## Longitudinal speed of sound, Young's modulus and transverse speed of sound of crystals that contain zinc

What the table holds is the longitudinal speed of sound, Young's modulus and transverse speed of sound of 8 crystals that contain zinc, and every value comes from a PBEsol calculation run in VASP 6.6.1.

| crystal | structure | longitudinal speed of sound (km/s) | Young's modulus (GPa) | transverse speed of sound (km/s) |
|---|---|---|---|---|
| Mg4ZnSnO6 | P-3m1 | 6.95 | 182 | 3.74 |
| Zn4TeSe2S | Pmm2 | 4.39 | 75 | 2.33 |
| Mg2Zn4Te3S3 | Cm | 4.30 | 56 | 2.18 |
| Mg2ZnCdTe2O2 | Pm | 4.07 | 59 | 2.01 |
| Zn2HgSe2S | Imm2 | 3.91 | 63 | 1.95 |
| MgZnCdSe3 | P3m1 | 4.02 | 48 | 1.93 |
| Zn2HgTe2Se | I-4m2 | 3.46 | 54 | 1.77 |
| MgZnCd2Te4 | P3m1 | 3.38 | 38 | 1.64 |

Broadly, crystals with a higher longitudinal speed of sound also have a higher transverse speed of sound, though not every pair follows this. One exception is MgZnCdSe3 against Zn2HgSe2S: MgZnCdSe3 has the higher longitudinal speed of sound (4.02 km/s against 3.91 km/s), yet its transverse speed of sound is lower, 1.93 km/s against 1.95 km/s. Nothing in the table has a longitudinal speed of sound above that of Mg4ZnSnO6, 6.95 km/s, or below that of MgZnCd2Te4, 3.38 km/s. Averaging the longitudinal speed of sound over the 5 crystals that contain tellurium gives 3.92 km/s. Over the others it gives 4.96 km/s.